This table brings together 11 nitrogen-doped crystals and reports their distance to the site's neighbours and change in volume per atom, which we compute with r2SCAN in VASP 6.6.1.

| crystal | crystal structure | defect | mean distance to neighbours (Å) | change in volume (%) |
|---|---|---|---|---|
| TiSi2GeO8 | Immm | N-doped, cell of 36 atoms | 1.89 | 0.70 |
| NaIO4 | I4_1/a | N-doped, cell of 24 atoms | 1.90 | 1.19 |
| TiSiC2 | R3m | N-doped, cell of 28 atoms | 1.95 | -0.67 |
| Si7SnC8 | Cm | N-doped, cell of 32 atoms | 1.95 | -0.43 |
| Si5SnC6 | P31m | N-doped, cell of 36 atoms | 1.95 | -0.22 |
| ReMoTe2S2 | Imm2 | N-doped, cell of 24 atoms | 1.99 | -0.70 |
| ReSeS | F-43m | N-doped, cell of 24 atoms | 2.05 | -1.70 |
| Ga3InAs2P2 | R3m | N-doped, cell of 32 atoms | 2.16 | -2.84 |
| SiSn5C6 | P31m | N-doped, cell of 36 atoms | 2.17 | 0.33 |
| SnS2 | Fd-3m | N-doped, cell of 24 atoms | 2.20 | -1.63 |
| HfTaB2 | P4/mmm | N-doped, cell of 32 atoms | 2.29 | -1.10 |

The table shows a tendency for the change in volume per atom to decrease as the distance to the site's neighbours increases. Compare N-doped SiSn5C6 with N-doped TiSiC2: the distance to the site's neighbours of N-doped SiSn5C6, 2.17 Å, exceeds that of N-doped TiSiC2, 1.95 Å, yet the change in volume per atom of N-doped SiSn5C6, 0.33 %, is larger than the -0.67 % of N-doped TiSiC2.

Of all entries, N-doped NaIO4 shows the largest change in volume per atom (1.19 %), while N-doped Ga3InAs2P2 shows the smallest (-2.84 %). Averaged over the 5 crystals that contain silicon, the change in volume per atom comes to -0.06 %, compared with -1.13 % for the rest. The distance to the site's neighbours hardly separates N-doped Ga3InAs2P2 from N-doped SiSn5C6, at 2.16 Å and 2.17 Å, while the change in volume per atom does, at -2.84 % and 0.33 %.